Computed lattice parameters a for crystals with the rock-salt structure

Using the unnamed code with PBEsol+D3(BJ), I obtained the lattice parameters a of 7 crystals with the rock-salt structure, listed in the table below. The column with the mean atomic mass is determined by the formula of each crystal rather than by the calculations.

| crystal | mean atomic mass (u) | a (Å) |
|---|---|---|
| SnSe | 99 | 5.87 |
| LiF | 13 | 3.95 |
| LaS | 85 | 5.74 |
| LaSe | 109 | 5.95 |
| CoO | 37 | 4.25 |
| LiCl | 21 | 4.97 |
| YSb | 105 | 6.04 |

The lattice parameter a ranges from 3.95 Å for LiF to 6.04 Å for YSb. In general, the mean atomic mass is higher where the lattice parameter a is larger, though not in every case. The tendency does not hold for LiCl and CoO. The lattice parameter a of LiCl is larger (4.97 Å, against 4.25 Å for CoO). Its mean atomic mass is lower (21 u, against 37 u).